Band gap and formation energy for a set of crystals of space group Cm that contain sulfur

We report here the band gap and formation energy of 12 crystals of space group Cm that contain sulfur. Each value comes from an r2SCAN calculation run in GPAW 26.7.0.

```
crystal        band gap (eV)  formation energy (eV/atom)
Ge2As2Te4S             0.000                       0.008
Ge2Sb2Te4S             0.240                      -0.048
Ge3Sb2Te3Se2S          0.498                      -0.086
Ge2Bi2Te4S             0.584                      -0.098
GaCuHg2Se3S            0.000                      -0.428
Sn2Pb4Te4SeS           0.636                      -0.447
TiSn3Te3SeS4           0.000                      -0.533
Cd3Pb9Te6SeS5          0.859                      -0.555
Cd5PbS6                1.391                      -0.738
ZnCd5SeS5              1.502                      -0.825
Mg2Cd6Se5S3            1.465                      -0.963
Mg3Zn2Se2S3            2.932                      -1.313
```

At the upper end of the formation energy column stands Ge2As2Te4S with 0.008 eV/atom. At the lower end stands Mg3Zn2Se2S3 with -1.313 eV/atom. There is a general tendency for the formation energy to be lower in crystals whose band gap is larger. Against this trend, Ge3Sb2Te3Se2S has a larger band gap than TiSn3Te3SeS4 (0.498 eV versus 0.000 eV), and still the formation energy of Ge3Sb2Te3Se2S is higher: -0.086 eV/atom against -0.533 eV/atom. The series Ge2As2Te4S 0.008 eV/atom, Ge2Sb2Te4S -0.048 eV/atom, Ge2Bi2Te4S -0.098 eV/atom replaces one element by the next one down the same group, and the formation energy decreases with every step. Among the entries, 4 contain germanium. Their mean formation energy is -0.056 eV/atom, compared with -0.725 eV/atom for the rest.